Table of birefringence and refractive index for crystals of three elements

We list 11 crystals of three elements in the table below. Each row shows the birefringence and refractive index of one crystal. These values were computed with r2SCAN in the unnamed code.

| crystal | structure | birefringence, extraordinary less ordinary index | long-wavelength refractive index |
|---|---|---|---|
| SiGeO4 | I4_1md | 0.070 | 1.90 |
| ThPbBr6 | P-31c | 0.040 | 1.99 |
| HfSiO4 | F-43m | 0.000 | 1.47 |
| Li2PbF6 | P321 | -0.040 | 1.54 |
| LuAlO3 | R-3c | -0.041 | 1.98 |
| LiNbO3 | R3c | -0.057 | 2.21 |
| YNbO4 | I4_1/a | -0.065 | 2.10 |
| HfSn3O8 | I-42m | -0.069 | 2.16 |
| ScAlO3 | R-3c | -0.092 | 2.06 |
| Zr3SnO8 | I-42m | -0.106 | 2.22 |
| ScNbO4 | I4_1/a | -0.130 | 2.27 |

No crystal in the table has a refractive index above that of ScNbO4, which is 2.27. None has a refractive index below that of HfSiO4, which is 1.47. Crystals with a higher refractive index mostly have a lower birefringence. LiNbO3 and ScAlO3 form an exception. LiNbO3 has the higher refractive index of the two, with 2.21 against 2.06. Its birefringence, however, is higher, with -0.057 against -0.092.